Crystals that contain indium, computed mean nearest-neighbour distance, density and bulk modulus

The table lists mean nearest-neighbour distance, density and bulk modulus for 6 crystals that contain indium, calculated with AM05 in SIESTA. Atomic masses were taken from the formulas. They are not calculation output.

| crystal | mean nearest-neighbour distance (Å) | density (g/cm³) | mean atomic mass (u) | bulk modulus (GPa) |
|---|---|---|---|---|
| MgZnIn4O8 (F-43m) | 2.0870 | 6.14 | 48.4 | 137.21 |
| In2PN (P-4m2) | 2.3149 | 5.56 | 68.7 | 84.64 |
| LiInS (P4/mmm) | 2.5474 | 3.87 | 51.3 | 31.68 |
| Y3InN (Pm-3m) | 2.5853 | 6.03 | 79.1 | 91.13 |
| InAs (zinc blende) | 2.6589 | 5.44 | 94.9 | 53.25 |
| Rb2ScInSe4 (I-42m) | 2.8206 | 4.37 | 80.8 | 19.68 |

As a rule, the bulk modulus is higher in crystals whose density is higher. Compare Rb2ScInSe4 and LiInS: density is 4.37 g/cm³ and 3.87 g/cm³, bulk modulus is 19.68 GPa and 31.68 GPa. So Rb2ScInSe4 has the higher density but the lower bulk modulus. MgZnIn4O8 has the highest density, 6.14 g/cm³. LiInS has the lowest, 3.87 g/cm³.